For this table I ran UPET 0.3.1 with PET-OMat-S on 12 crystals of the CsCl type and took their lattice parameter a and density from the output. The column with the mean atomic mass is taken from the formula, not from the calculations.

```
crystal  a (Å)  mean atomic mass (u)  density (g/cm³)
InAu     3.507                 155.9             12.0
TaRu     3.171                 141.0             14.7
GdAg     3.686                 132.6              8.8
MnHg     3.331                 127.8             11.5
InRu     3.235                 107.9             10.6
YSb      3.803                 105.3              6.4
TaAl     3.223                 104.0             10.3
YAs      3.580                  81.9              5.9
MnRh     3.029                  78.9              9.4
MgPd     3.186                  65.4              6.7
YP       3.475                  59.9              4.7
ZnO      2.697                  40.7              6.9
```

Of all the crystals here, TaRu has the highest density, 14.7 g/cm³, and YP the lowest density, 4.7 g/cm³. Where the density is higher, the mean atomic mass is mostly higher as well. An exception I noticed is MnRh: its density of 9.4 g/cm³ is above the 6.4 g/cm³ of YSb, but its mean atomic mass, 78.9 u, is lower than the 105.3 u I get for YSb. For YSb the volume per atom is 27.503 Å³, against 13.902 Å³ for MnRh. That is what makes YSb less dense, even with its heavier atoms. The same happens with ZnO and YAs. The density is 6.9 g/cm³ for ZnO and 5.9 g/cm³ for YAs, so the density of ZnO is higher, and still the mean atomic mass of ZnO (40.7 u) is lower than that of YAs (81.9 u). YAs is less dense than ZnO even though its atoms are heavier, because they take up more room: 22.937 Å³ per atom against 9.814 Å³. The series YP 4.7 g/cm³, YAs 5.9 g/cm³, YSb 6.4 g/cm³ shows the density growing steadily as the element moves down the group. The 3 crystals that contain yttrium have a mean density of 5.7 g/cm³. For the others it is 10.1 g/cm³.